Using GPAW, the change in volume per atom and distance to the site's neighbours of 16 point defects in crystals that contain germanium were calculated with LDA. The results are tabulated below.

```
crystal    crystal structure                                             defect  change in volume (%)  mean distance to neighbours (Å)
NaGe3P3               Pmc2_1                         Li-doped, cell of 28 atoms                 -2.56                             2.85
Ge11Sn5                 P3m1                                             20% Bi                  2.30                             2.74
WMoSi3Ge                P4mm    16.7% Zn, +2% biaxial strain in the (001) plane                  1.38                             2.67
W2Si3Ge                 Aem2                                           5.56% Al                  0.37                             2.64
SiGeSn2                 Pmm2    25% As, +0.5% biaxial strain in the (001) plane                 -3.09                             2.58
SiGe                    P3m1                         Sb-doped, cell of 36 atoms                  1.39                             2.58
SrLi2GeS4              I-42m  6.25% Cl, +0.8% biaxial strain in the (001) plane                  0.45                             2.51
BeGeAs2                  R3m                         Se-doped, cell of 28 atoms                  0.76                             2.48
Ge3C                     R3m                         Sb-doped, cell of 28 atoms                  1.95                             2.47
Si2Ge                   P3m1                         Ga-doped, cell of 36 atoms                 -0.01                             2.39
Ge8Pb3C                   Pm                                            12.5% P                 -4.40                             2.38
Si2Ge3Sn                P3m1                                              25% B                 -6.47                             2.23
Ti3GeC2             P6_3/mmc                                              25% B                  2.08                             2.17
MgZnGe2O6                 R3                         In-doped, cell of 40 atoms                  2.11                             2.10
Si2GeC                    Cm                                            11.1% B                  0.52                             1.98
Ge3N4                 P6_3/m                                            12.5% C                  2.18                             1.91
```

The largest distance to the site's neighbours in the table is found for Li-doped NaGe3P3 (2.85 Å), the smallest for Ge3N4 with 12.5% C (1.91 Å). Across the table, the distance to the site's neighbours shows no clear dependence on the change in volume per atom.